**Minimum direct gaps of crystals of four elements**

The table lists minimum direct gaps for 6 crystals of four elements, calculated with v2-sregTM in VASP. All structures had been relaxed with PBEsol before these calculations. The mean atomic mass is derived from the formula rather than computed.

```
crystal            mean atomic mass (u)  minimum direct gap (eV)
Zn2AlPN4 (I-4)                     30.6                     3.59
ScZn2PN4 (I-4)                     32.8                     3.22
Zn2GaPN4 (I-4)                     35.9                     3.04
CaMg2Hg3O6 (C2/m)                  65.5                     2.52
BaMg2Hg3O6 (C2/m)                  73.6                     2.21
Zn2InPN4 (I-4)                     41.6                     1.94
```

The largest minimum direct gap is found for Zn2AlPN4 and the smallest minimum direct gap for Zn2InPN4, at 3.59 eV and 1.94 eV. Crystals with a larger minimum direct gap mostly have a lower mean atomic mass. Against this tendency, CaMg2Hg3O6 has a larger minimum direct gap than Zn2InPN4 (2.52 eV against 1.94 eV) and still a higher mean atomic mass (65.5 u against 41.6 u).